The maximum atomic spin moment and band gap on the k-point mesh of crystals of space group P2_1/c

In this section we look at 13 crystals of space group P2_1/c, whose maximum atomic spin moment and band gap on the k-point mesh were calculated with r2SCAN in VASP and are given in the table below. All crystal structures had first been relaxed with PBE+U, and the calculations were then carried out on those structures. Zero stands for any gap under 0.1 eV. The column for the mean atomic mass requires no calculation, as it is given by the formula of each crystal.

| crystal | mean atomic mass (u) | max. spin moment of an atom (μB) | gap on the k-point mesh (eV) |
|---|---|---|---|
| NaNi2P2O8 | 25.4 | 1.5 | 0.00 |
| V2MoO6 | 32.6 | 1.4 | 0.00 |
| MnTe2O6 | 45.1 | 2.9 | 2.00 |
| MnZn2CrF10 | 30.5 | 3.8 | 0.92 |
| NaNi3O2F6 | 28.8 | 1.7 | 0.00 |
| Fe2SO4 | 29.7 | 3.6 | 0.71 |
| VSe2O6 | 33.9 | 1.0 | 0.43 |
| Rb2KCrO3 | 44.3 | 2.7 | 0.94 |
| Y2NiRuO6 | 43.4 | 1.6 | 0.33 |
| NiTeO3F | 42.2 | 1.6 | 0.14 |
| Fe2NiP2O8 | 27.7 | 3.6 | 0.88 |
| Li3TiV3O8 | 23.3 | 1.8 | 0.56 |
| Na3NiF6 | 24.2 | 2.2 | 1.08 |

In the table, MnZn2CrF10 has the largest maximum atomic spin moment and VSe2O6 the smallest, with values of 3.8 μB and 1.0 μB respectively. On the whole, crystals with a larger band gap on the k-point mesh also tend to have a larger maximum atomic spin moment, although the trend is not without exceptions. Looking closely, VSe2O6 and NaNi3O2F6 do not fit the pattern. The band gap on the k-point mesh is 0.43 eV for VSe2O6 and 0.00 eV for NaNi3O2F6, while the maximum atomic spin moment is 1.0 μB for VSe2O6 and 1.7 μB for NaNi3O2F6, so the maximum atomic spin moment of VSe2O6 is smaller. Averaging over the 3 crystals that contain vanadium, we obtain a maximum atomic spin moment of 1.4 μB, whereas the rest of the table gives 2.5 μB.